## Table of calculated mean nearest-neighbour distance, ionisation energy and surface energy: films that contain oxygen

The table below lists the mean nearest-neighbour distance, ionisation energy and surface energy of 10 films that contain oxygen. All values were calculated with PBEsol+D3 in SIESTA 5.4.2.

```
crystal        crystal structure    film  mean nearest-neighbour distance (Å)  ionisation energy (eV)  surface energy (J/m²)
In2Ge2O7(110)               C2/m   5.3 Å                                 1.85                   7.338                    1.3
La2O3(10-11)               P-3m1  11.8 Å                                 2.28                   1.765                    1.8
Si2N2O(010)               Cmc2_1   8.3 Å                                 1.66                   6.635                    2.5
CdO(11-20)              wurtzite   5.4 Å                                 2.14                   5.817                    1.2
In2O3(0001)                 R-3c   9.7 Å                                 2.10                   6.906                    1.4
GeO2(0001)                P3_121   7.5 Å                                 1.78                   8.124                    1.1
LaAuO2(11-20)               R-3m   5.8 Å                                 2.07                   3.629                    1.2
ZnO(110)             zinc blende   9.7 Å                                 1.92                   5.885                    1.6
K2Zn6O7(100)            P4_2/mnm  10.8 Å                                 2.01                   5.162                    1.1
Zn2CdO3(100)              Cmc2_1  10.1 Å                                 1.96                   6.292                    1.5
```

In most cases, a higher ionisation energy goes together with a smaller mean nearest-neighbour distance. One exception: In2O3(0001) has a higher ionisation energy than ZnO(110) (6.906 eV against 5.885 eV), while the mean nearest-neighbour distance of In2O3(0001) is larger (2.10 Å against 1.92 Å). At the upper end of the ionisation energy values is GeO2(0001), with 8.124 eV. At the lower end is La2O3(10-11), with 1.765 eV.